# How crystals that contain oxygen compare in minimum direct gaps

Using Quantum ESPRESSO and r2SCAN, we calculated the minimum direct gaps for 11 crystals that contain oxygen, and the table shows the results. These calculations start from structures that had already been relaxed with another method, PBEsol. Unlike the other properties, the mean atomic mass needs no calculation beyond simple arithmetic, since it comes straight from the formula.

| crystal | structure | minimum direct gap (eV) | mean atomic mass (u) |
|---|---|---|---|
| CuAgO | Cmme | 0.5 | 62.47 |
| TaAlO4 | P-4m2 | 3.1 | 45.32 |
| BaSrTi2O6 | Pm | 2.9 | 41.67 |
| YOF | R-3m | 5.6 | 41.30 |
| ZrO2 | fluorite | 4.4 | 41.07 |
| LiIO3 | P6_3 | 3.9 | 36.37 |
| MgZnO2 | P4/mmm | 3.6 | 30.42 |
| SiO2 | Ima2 | 6.6 | 20.03 |
| SiO2 | P1 | 6.4 | 20.03 |
| SiO2 | P6_222 | 6.3 | 20.03 |
| MgBeO2 | P3m1 | 5.3 | 16.33 |

Look down the table and a trend appears: crystals whose mean atomic mass is higher usually have a minimum direct gap that is smaller. YOF and MgZnO2 go against this trend. YOF has the higher mean atomic mass (41.30 u against 30.42 u), yet its minimum direct gap is larger, at 5.6 eV against 3.6 eV.

Take BaSrTi2O6 and YOF. Their mean atomic masses are almost equal, at 41.67 u and 41.30 u, while their minimum direct gaps, at 2.9 eV and 5.6 eV, are clearly different. On average, the minimum direct gap is 6.4 eV for the 3 crystals that contain silicon and 3.7 eV for the others. Of all the crystals here, SiO2 (Ima2) has the largest minimum direct gap (6.6 eV) and CuAgO the smallest (0.5 eV).